## Computed change in volume per atom and distance to the site's neighbours of point defects in crystals that contain boron

Below are 11 point defects in crystals that contain boron. For each one, the table shows the change in volume per atom and distance to the site's neighbours that come out of our LAK calculations in VASP 6.6.1.

```
crystal,crystal structure,defect,change in volume (%),mean distance to neighbours (Å)
ScRh3B,Pm-3m,25% Ti,-0.9,2.88
AlInB2P4,R3m,"Ge-doped, cell of 32 atoms",3.7,2.42
ReB2,P6_3/mmc,25% Mo,1.2,2.32
YRu3B2,P6/mmm,25% P,4.8,2.29
LaRh3B,Pm-3m,25% O,1.2,2.25
LaAl2Ru2B,P4/mmm,"Cu-doped, cell of 24 atoms",-0.1,2.11
OsB2,Pmmn,"P-doped, cell of 24 atoms",3.9,2.11
LuBO3,R-3c,25% Zn,4.3,1.84
MoB2,P6/mmm,"C-doped, cell of 24 atoms",0.3,1.64
Al2GaB2N5,R3m,20% C,2.7,1.58
MgSi2B2,Pnnm,12.5% N,-3.6,1.58
```

Sorting by distance to the site's neighbours doesn't sort the crystals by change in volume per atom in any clear way. The change in volume per atom runs from -3.6 % for MgSi2B2 with 12.5% N up to 4.8 % for YRu3B2 with 25% P. For ReB2 with 25% Mo we find a distance to the site's neighbours of 2.32 Å and a change in volume per atom of 1.2 %. For YRu3B2 with 25% P the distance to the site's neighbours is about the same, 2.29 Å, but the change in volume per atom is clearly different, 4.8 %.